Calculations with PBE+D3(BJ) in VASP gave the maximum zone-centre phonon frequency without LO shift, mean nearest-neighbour distance, bulk modulus and elastic constant C33 of 7 crystals of three elements. These values are collected in the table.

```
crystal   structure  max. phonon at Γ, no LO shift (cm⁻¹)  mean nearest-neighbour distance (Å)  bulk modulus (GPa)  C33 (GPa)
MgHgI4        P-4m2                                   299                                 2.79                  13      14.77
HgICl         P-4m2                                   210                                 2.69                  16      14.20
Cd2PI           R3m                                   297                                 2.60                  30      38.70
Zn2BrCl3       P3m1                                   267                                 2.50                  25      25.02
GeSeS        P6_3mc                                   354                                 2.48                  39      34.13
Mg2PCl          R3m                                   406                                 2.45                  35      33.49
ReSeS        P6_3mc                                   364                                 2.44                  56      65.84
```

For MgHgI4, the mean nearest-neighbour distance is 2.79 Å. No other crystal here reaches that. At the other end stands ReSeS, with 2.44 Å. Where the bulk modulus is higher, the mean nearest-neighbour distance is mostly smaller. Check Cd2PI and Zn2BrCl3 for yourself. Cd2PI has the higher bulk modulus (30 GPa, against 25 GPa for Zn2BrCl3), yet its mean nearest-neighbour distance (2.60 Å) is larger than that of Zn2BrCl3 (2.50 Å).